# Crystals that contain zinc compared by band gap and effective hole mass

For 17 crystals that contain zinc, the band gap and effective hole mass were computed at the MS2 level with GPAW. The table gives the results. All crystals entered the calculations in structures previously relaxed with PBEsol. No calculation was needed for the mean atomic mass, which follows from the formula.

```
crystal     structure  band gap (eV)  mean atomic mass (u)  hole mass (mₑ)
MgZnGe2O4          Pm            2.0                 37.37            3.90
ZnCdSn2O6          R3            1.5                 51.12            2.51
MgZnAl4O8       F-43m            4.7                 23.26            1.06
CaZn3O4         P-43m            1.5                 37.53            0.85
Mg2ZnO3        I4/mmm            2.5                 27.00            0.83
MgZn8CdO10       P3m1            0.3                 40.99            0.75
MgZn2O3         I-4m2            1.5                 33.84            0.70
MgZn3O4         P-43m            1.3                 35.56            0.62
Zn5HgS6          P3m1            1.3                 59.99            0.58
ZnBeS2           P3m1            3.5                 34.63            0.58
Zn5PbS6          P3m1            0.6                 60.54            0.57
MgZn2S3         I-4m2            3.0                 41.87            0.51
Zn2SeS             Cm            2.1                 60.45            0.40
MgZnSe2          P3m1            2.1                 61.91            0.39
MgZn2Se3        I-4m2            2.1                 65.33            0.37
MgZnTe2         P-4m2            2.0                 86.22            0.33
ZnCd2Te2Se       P3m1            0.4                104.06            0.23
```

The effective hole mass is largest for MgZnGe2O4 at 3.90 mₑ and smallest for ZnCd2Te2Se at 0.23 mₑ. The table shows a tendency for the effective hole mass to drop as the mean atomic mass rises. An exception appears between ZnCdSn2O6 (mean atomic mass 51.12 u, effective hole mass 2.51 mₑ) and ZnBeS2 (mean atomic mass 34.63 u, effective hole mass 0.58 mₑ). The mean atomic mass is higher for ZnCdSn2O6, but its effective hole mass is larger. Another exception appears for MgZnGe2O4 and Mg2ZnO3. The mean atomic mass of MgZnGe2O4 is higher (37.37 u against 27.00 u), while its effective hole mass of 3.90 mₑ is larger than the 0.83 mₑ of Mg2ZnO3. The effective hole mass decreases throughout the series MgZn2O3 0.70 mₑ, MgZn2S3 0.51 mₑ, MgZn2Se3 0.37 mₑ, in which only one element changes down a group.